# Calculated elastic constant C44, longitudinal speed of sound and formation energy for crystals of two elements

The elastic constant C44, longitudinal speed of sound and formation energy of 18 crystals of two elements, calculated at the PET-OMAD-S level with UPET, are listed in the table.

| crystal | C44 (GPa) | longitudinal speed of sound (km/s) | formation energy (eV/atom) |
|---|---|---|---|
| SrGa2 (P6/mmm) | 24.86 | 3.9 | -0.513 |
| Ge7Sn3 (R3m) | 24.74 | 4.1 | 0.047 |
| LiI (rock salt) | 14.76 | 3.1 | -1.340 |
| MgPt2 (cubic Laves) | 99.46 | 4.5 | -0.560 |
| WPb2 (P6_222) | 37.00 | 3.3 | 1.044 |
| Pd3Pt (Cu3Au type) | 77.67 | 4.4 | -0.030 |
| Hf2Au (I4/mmm) | 82.26 | 3.5 | -0.451 |
| Hf2Si (I4/mcm) | 89.67 | 4.4 | -0.797 |
| Si5Ge3 (P-43m) | 58.62 | 6.3 | 0.009 |
| WC (WC type) | 271.39 | 6.7 | -0.236 |
| Zr3Sn (Pm-3n) | 20.34 | 4.3 | -0.429 |
| LiZn3 (P6_3/mmc) | 45.38 | 4.2 | -0.170 |
| LiPb (CsCl type) | 13.37 | 2.5 | -0.297 |
| CdIr4 (R-3m) | 84.46 | 4.8 | 0.115 |
| GaSb (zinc blende) | 34.58 | 3.9 | -0.125 |
| InPd3 (I4/mmm) | 83.01 | 4.4 | -0.465 |
| GaPt (P2_13) | 52.84 | 4.1 | -0.653 |
| AlRh (NiAs type) | 69.70 | 5.7 | -0.763 |

The formation energies are not ordered in any evident manner by the elastic constants C44. The upper end of the formation energy range is occupied by WPb2 (1.044 eV/atom) and the lower end by LiI (-1.340 eV/atom).